# Maximum gap near the Fermi level, distance to the site's neighbours and change in volume per atom of point defects in crystals that contain silicon

Here we have 10 point defects in crystals that contain silicon, and for each of them the maximum gap near the Fermi level, distance to the site's neighbours and change in volume per atom as calculated with PBEsol. The calculations were run in VASP.

| crystal | crystal structure | defect | max. gap near the Fermi level (eV) | mean distance to neighbours (Å) | change in volume (%) |
|---|---|---|---|---|---|
| Si | diamond | 3.12% Sb | 0.4 | 2.57 | 1.42 |
| Sc2Si2O7 | C2/m | Sr-doped, cell of 33 atoms | 4.5 | 2.51 | 3.45 |
| HfSiO4 | I4_1/amd | Br-doped, cell of 36 atoms | 2.5 | 2.44 | 3.86 |
| Si2Ge | P-3m1 | Ga-doped, +1% biaxial strain in the (0001) plane, cell of 24 atoms | 0.4 | 2.41 | 0.39 |
| Ca3SiO5 | R3m | S-doped, cell of 27 atoms | 3.6 | 2.10 | 5.08 |
| SiSnC2 | P3m1 | Ga-doped, cell of 32 atoms | 1.3 | 2.07 | 0.86 |
| Si2SnN4 | Pm | Sb-doped, cell of 28 atoms | 0.6 | 2.04 | 1.51 |
| HfSiC2 | P3m1 | 25% N | 0.5 | 1.97 | −1.22 |
| Zn2SiGeN4 | Pc | 25% Al | 2.4 | 1.93 | 1.11 |
| Hg6Si2O7 | C2/m | Ge-doped, cell of 30 atoms | 1.4 | 1.76 | 1.44 |

On the whole, crystals with a larger maximum gap near the Fermi level also have a larger change in volume per atom, though the pattern is not without exceptions. Zn2SiGeN4 with 25% Al does not fit this tendency: its maximum gap near the Fermi level is larger than that of Sb-doped Si2SnN4 (2.4 eV against 0.6 eV), yet its change in volume per atom is smaller (1.11 % against 1.51 %). Likewise, when we compare Ga-doped SiSnC2 with Si with 3.12% Sb, Ga-doped SiSnC2 has the larger maximum gap near the Fermi level of the two, at 1.3 eV versus 0.4 eV, whereas its change in volume per atom, 0.86 %, is smaller than that of Si with 3.12% Sb, which is 1.42 %.